# Volume per atom and Drude plasma energy of crystals of two elements

For 11 crystals of two elements, volume per atom and Drude plasma energy were calculated with PBE, using Quantum ESPRESSO 7.5. The results are tabulated below.

| crystal | structure | volume per atom (Å³) | Drude plasma energy (eV) |
|---|---|---|---|
| CdAg | CsCl type | 19.3 | 9.0 |
| Ga2Pt | antifluorite | 18.1 | 7.9 |
| Pd3Ir | Cu3Au type | 15.0 | 7.5 |
| ScRu | CsCl type | 16.5 | 7.3 |
| MnAl | P4/mmm | 13.3 | 5.5 |
| TaRh3 | Cu3Au type | 14.7 | 5.4 |
| LaPd3 | Cu3Au type | 19.0 | 4.5 |
| AlIr | CsCl type | 13.7 | 4.4 |
| TiOs | CsCl type | 14.8 | 4.4 |
| ZrHf | C2/m | 23.0 | 3.9 |
| TiAl | Amm2 | 16.4 | 2.3 |

CdAg has the highest Drude plasma energy, 9.0 eV. TiAl has the lowest, 2.3 eV. The table gives no clear connection between Drude plasma energy and volume per atom. Mean Drude plasma energy: 4.1 eV for the 3 crystals that contain aluminium, 6.2 eV for the rest.